The table below listed the change in volume per atom and distance to the site's neighbours of 12 point defects in crystals that contain cadmium, all calculated with PBE in VASP.

```
crystal    crystal structure                                                               defect  change in volume (%)  mean distance to neighbours (Å)
CdSiH6                   R-3                                           Ga-doped, cell of 32 atoms                 1.402                             1.74
Cd4SiSnO8              F-43m                                                             12.5% Al                -3.152                             2.01
LiCdPO4                   C2  Hg-doped, +1.6% biaxial strain in the (110) plane, cell of 35 atoms                 0.377                             2.30
MgZn3CdO5                R3m                                                                 5% P                 2.438                             2.33
Zn2CdSe3                P3m1                                                               25% Al                 2.751                             2.52
Cd4SeS3                 P3m1                                                               25% In                 4.592                             2.65
Zn3Cd2S5                 R3m                                           Tl-doped, cell of 30 atoms                 1.649                             2.70
Cd3Hg2Te5                R3m                                           Sb-doped, cell of 30 atoms                -0.316                             2.79
ZnCdTeSe                P3m1                                                               25% Sb                -0.743                             2.81
Cd4Te3Se               P-43m                                                             16.7% Bi                 0.894                             2.88
HgCdTe2                  R3m                                           In-doped, cell of 28 atoms                 0.848                             2.89
MgCd                    P3m1                   8.33% In, +1.5% biaxial strain in the (0001) plane                 1.085                             3.21
```

The change in volume per atom was largest for Cd4SeS3 with 25% In and smallest for Cd4SiSnO8 with 12.5% Al, with values of 4.592 % and -3.152 %. In this table, the change in volume per atom and the distance to the site's neighbours showed no clear relation to each other.